This table holds calculated values of the substitution energy and maximum gap near the Fermi level for 11 point defects in crystals that contain germanium. The calculations were done in GPAW at the r2SCAN level.

| crystal | crystal structure | defect | substitution energy (eV) | max. gap near the Fermi level (eV) |
|---|---|---|---|---|
| Ge3As4 | I-43d | Ce-doped, cell of 28 atoms | -2.3 | 0.2 |
| GeC7 | P-43m | Si-doped, cell of 64 atoms | -2.3 | 2.7 |
| Zr3Ge3N8 | C2 | Al-doped, cell of 28 atoms | -1.3 | 1.9 |
| SiGe3 | P-6m2 | Ga-doped, cell of 32 atoms | 0.1 | 0.3 |
| Si4Ge3Sn | Cm | Sb-doped, cell of 32 atoms | 0.6 | 0.5 |
| Si3Ge | P-6m2 | B-doped, cell of 32 atoms | 0.9 | 0.5 |
| Si7Ge | Pm | Bi-doped, cell of 32 atoms | 1.7 | 0.3 |
| GeC | P3m1 | P-doped, cell of 30 atoms | 2.0 | 1.9 |
| Si2GeSnO8 | P1 | Al-doped, cell of 24 atoms | 2.7 | 3.5 |
| Ge | diamond | Re-doped, cell of 32 atoms | 3.0 | 0.3 |
| GeO2 | Pbcn | H-doped, cell of 24 atoms | 5.0 | 2.6 |

In this table, the maximum gap near the Fermi level and the substitution energy show no clear relation to each other.

The defects are neutral, and their energies refer to atoms exchanged with the pure elements.